Defect formation energy and gap between filled and empty levels were calculated for 10 point defects in crystals that contain mercury with PBEsol in the unnamed plane-wave code and are collected below.

```
crystal        crystal structure                                                                            defect  defect formation energy (eV)  gap between filled and empty levels (eV)
MgZnHgTe3                   P3m1                                               Mg-on-Zn antisite, cell of 24 atoms                          -0.9                                     0.469
Zn3CdHg3Te7                  R3m                                 Zn-on-Hg antisite (site 2 of 3), cell of 42 atoms                          -0.5                                     0.047
ZnCdHg2Te4                   I-4                                 Zn-on-Hg antisite (site 2 of 2), cell of 32 atoms                          -0.4                                     0.078
Cd4HgTe4Se                  Imm2                                Hg-on-Cd antisite (next to 4 Te), cell of 30 atoms                           0.5                                     0.094
Zn2CdHg3Se3S3               P31m                               S vacancy (next to 1 Cd and 3 Hg), cell of 35 atoms                           1.7                                     0.806
ZnHg3Te2Se2                   Cm                                                      Zn vacancy, cell of 31 atoms                           1.9                                     0.000
Cd3HgTe2SeS                   Cm                                                      Se vacancy, cell of 31 atoms                           2.0                                     0.657
Cd5HgSe5S                     R3                                        Se vacancy (site 3 of 3), cell of 23 atoms                           2.3                                     0.598
Cd5HgS6                     P3m1                                         S vacancy (site 2 of 6), cell of 35 atoms                           2.8                                     0.835
Zn3HgS4                       Pm  S vacancy (site 3 of 4), +2% biaxial strain in the (010) plane, cell of 31 atoms                           3.8                                     1.236
```

- Crystals with a higher defect formation energy mostly have a larger gap between filled and empty levels as well.
- The Zn vacancy in ZnHg3Te2Se2 vs the Mg-on-Zn antisite in MgZnHgTe3: the defect formation energy of the Zn vacancy in ZnHg3Te2Se2 is higher (1.9 eV vs -0.9 eV), its gap between filled and empty levels smaller (0.000 eV vs 0.469 eV). Contrary to the trend.
- One more deviation concerns the Se vacancy in Cd5HgSe5S and the S vacancy in Zn2CdHg3Se3S3. Of the two, the Se vacancy in Cd5HgSe5S has the higher defect formation energy, 2.3 eV to 1.7 eV. Its gap between filled and empty levels (0.598 eV) is nevertheless smaller than that of the S vacancy in Zn2CdHg3Se3S3 (0.806 eV).

The defects considered carry no charge, and their energies assume atoms exchanged with the pure elements.